For 7 crystals of four elements I ran WC calculations in SIESTA to get the volume per atom and formation energy. The values are in the table.

| crystal | structure | volume per atom (Å³) | formation energy (eV/atom) |
|---|---|---|---|
| Sr2CaPbO | P4/mmm | 25.373 | −1.6708 |
| GaIn4AsP4 | R3m | 25.365 | −0.2119 |
| InTlAg2S4 | I-4 | 24.778 | −0.3357 |
| HfTiSiGe | Pmma | 16.534 | −0.5007 |
| Ba2SnPbO6 | Fm-3m | 15.259 | −2.0200 |
| BaSrTi2O6 | I4mm | 12.289 | −3.3997 |
| Li2CoGeO4 | P2/m | 8.941 | −1.7483 |

Crystals with a higher formation energy mostly have a larger volume per atom as well, though not in every case. InTlAg2S4 and Sr2CaPbO do not fit the trend: formation energy −0.3357 eV/atom against −1.6708 eV/atom, yet volume per atom 24.778 Å³ against 25.373 Å³, so the volume per atom of InTlAg2S4 is smaller. The volume per atom runs from 8.941 Å³ for Li2CoGeO4 up to 25.373 Å³ for Sr2CaPbO.